Calculated values only: outward shift of the neighbours and defect formation energy of 9 point defects in crystals that contain silicon, obtained with VASP at the PBEsol level.

| crystal | crystal structure | defect | mean outward shift of neighbours (Å) | defect formation energy (eV) |
|---|---|---|---|---|
| Si7Sn | P3m1 | Si vacancy (site 3 of 7), cell of 31 atoms | −0.22 | 3.0 |
| OsSi | P2_13 | Os vacancy, cell of 31 atoms | −0.18 | −0.1 |
| SiGe2SnO8 | P2 | O vacancy (site 4 of 4), cell of 23 atoms | −0.08 | 4.0 |
| Ru4Si3Ge | R3 | Ru vacancy (next to 1 Ge, 6 Ru and 6 Si), cell of 31 atoms | −0.06 | 1.6 |
| ZrCuSi2 | P4/nmm | Zr vacancy, cell of 31 atoms | −0.06 | 4.8 |
| Ni3Si | P4/mmm | Ni vacancy (site 2 of 2), +2% biaxial strain in the (001) plane, cell of 31 atoms | −0.03 | 1.1 |
| LaIrSi3 | I4mm | Ir-on-Si antisite (5-fold site), cell of 25 atoms | −0.01 | −0.1 |
| ZrSiO4 | I4_1/amd | Si-on-Zr antisite, cell of 36 atoms | 0.00 | 6.6 |
| TiSi | Cmmm | Ti-on-Si antisite, cell of 32 atoms | 0.00 | 1.8 |

Within this set, the outward shift of the neighbours cannot be read off from the defect formation energy.